For 11 crystals of space group C2/m, the density and mean nearest-neighbour distance were calculated with CHGNet 0.3.0 using the chgnet package, and the results are given in the table. The column of mean atomic masses is given by the formula of each crystal rather than by the calculations.

| crystal | density (g/cm³) | mean atomic mass (u) | mean nearest-neighbour distance (Å) |
|---|---|---|---|
| Sc2Si2O7 | 3.30 | 23 | 1.7230 |
| V6O13 | 3.70 | 27 | 1.7952 |
| Mn4ZnO8 | 4.44 | 32 | 1.9880 |
| Na2RuO3 | 4.65 | 33 | 2.1325 |
| Mg2ZnCdO4 | 5.51 | 36 | 2.1641 |
| TaNbAl6 | 5.64 | 54 | 2.7209 |
| HfSi3O8 | 5.96 | 33 | 1.8226 |
| Hf3VO8 | 8.18 | 60 | 2.0126 |
| W2MoSi6 | 8.55 | 70 | 2.6246 |
| WP2 | 9.12 | 82 | 2.3885 |
| Ag | 9.96 | 108 | 2.9408 |

Crystals with a larger mean nearest-neighbour distance tend to have a higher mean atomic mass as well. An exception to this tendency is provided by Mg2ZnCdO4 and Hf3VO8: Mg2ZnCdO4 has the larger mean nearest-neighbour distance of the two (2.1641 Å against 2.0126 Å), yet its mean atomic mass (36 u) is lower than that of Hf3VO8 (60 u). A further exception is given by TaNbAl6 and WP2: TaNbAl6 has the larger mean nearest-neighbour distance (2.7209 Å against 2.3885 Å), yet its mean atomic mass of 54 u is lower than that of WP2 (82 u). Values of the mean nearest-neighbour distance range from 1.7230 Å for Sc2Si2O7 to 2.9408 Å for Ag.